I calculated the maximum shift of a host atom and outward shift of the neighbours for 12 point defects in crystals that contain germanium with PBE, using VASP 6.6.1, and put the results in the table below.

| crystal | crystal structure | defect | max. shift of a host atom (Å) | mean outward shift of neighbours (Å) |
|---|---|---|---|---|
| SiGe2Sn | Cm | Si-on-Sn antisite (site 2 of 3), cell of 36 atoms | 0.19 | −0.178 |
| Si4GeC3 | P-43m | C vacancy, cell of 31 atoms | 0.42 | 0.084 |
| GeSb2Te3Se | R3m | Te-on-Sb antisite (site 2 of 2), cell of 28 atoms | 0.08 | 0.024 |
| CaAl2GeC | P3m1 | Ca vacancy, cell of 29 atoms | 0.22 | −0.102 |
| LiNbGeO5 | Pnma | O vacancy (site 1 of 4), cell of 31 atoms | 0.42 | −0.383 |
| SiGe3O8 | Immm | Si-on-Ge antisite (site 2 of 2), cell of 36 atoms | 0.09 | −0.074 |
| ZnIn2GeO6 | R-3 | In-on-Zn antisite, cell of 40 atoms | 0.09 | 0.028 |
| SiGeO4 | Cmmm | Ge vacancy, cell of 23 atoms | 0.14 | 0.080 |
| Ta3Si5Ge | C2 | Si-on-Ta antisite (10-fold site), cell of 27 atoms | 0.25 | 0.006 |
| Si3Ge5Sn2 | R3m | Si vacancy (next to 4 Ge), cell of 29 atoms | 0.50 | −0.273 |
| Si2GeSn3N8 | Pm | N vacancy (site 4 of 8), cell of 27 atoms | 0.95 | 0.940 |
| W2SiGeO8 | Pmmm | O vacancy (next to 2 Si), cell of 35 atoms | 0.78 | −0.108 |

The outward shift of the neighbours and the maximum shift of a host atom don't appear to be related in any obvious way here. At the top end for outward shift of the neighbours is the N vacancy in Si2GeSn3N8 with 0.940 Å. At the bottom is the O vacancy in LiNbGeO5 with −0.383 Å.